Computed change in volume per atom and distance to the site's neighbours for a set of point defects in crystals that contain oxygen

With UPET, the change in volume per atom and distance to the site's neighbours were computed at the PET-OMat-S level for 20 point defects in crystals that contain oxygen, which are collected in the following table.

```
crystal,crystal structure,defect,change in volume (%),mean distance to neighbours (Å)
Al2O3,C2/m,"Si-doped, cell of 30 atoms",-1.89,1.6658
MgCr4CoO8,F-43m,12.5% N,-1.33,1.9901
IrO2,P4_2/mnm,"Cr-doped, cell of 24 atoms",-0.57,1.9988
Ti4Bi2O11,C2/m,"Si-doped, cell of 34 atoms",-0.30,2.2280
MgZnO2,Pmc2_1,"Cu-doped, cell of 32 atoms",-0.22,2.0151
CeO2,I4/mmm,"N-doped, +1.6% biaxial strain in the (001) plane, cell of 24 atoms",-0.20,2.3990
SrTiO3,I4/mcm,"La-doped, cell of 40 atoms",0.05,2.7443
WO3,P6/mmm,11.1% Ag,0.05,2.0063
ZnO,zinc blende,3.7% N,0.11,1.9301
SnSiO4,Cmmm,"3.12% N, +3% biaxial strain in the (010) plane",0.19,2.0753
Sr5CdO6,Pmmm,"Pb-doped, cell of 24 atoms",0.37,2.6309
ReW2O9,P-3m1,25% Ta,0.86,1.9771
MgNi2O4,I4_1/a,12.5% Mn,1.14,1.9305
Zr3HfO8,P-4m2,8.33% Y,1.22,2.2381
ScV2AgO7,C2,"Nb-doped, cell of 33 atoms",1.42,1.8794
GaAgO2,Pna2_1,"P-doped, cell of 32 atoms",2.42,2.3284
VAlO4,I-4m2,"Zn-doped, cell of 30 atoms",2.92,2.0804
InCuO2,R-3m,6.25% S,3.40,2.0049
Sc2SeSO,P6_3mc,8.33% Ca,4.00,2.3390
HfTiO4,C2,25% F,4.58,2.1165
```

In this table, the change in volume per atom does not follow the distance to the site's neighbours in any clear way. The change in volume per atom ranges from -1.89 % for Si-doped Al2O3 to 4.58 % for HfTiO4 with 25% F.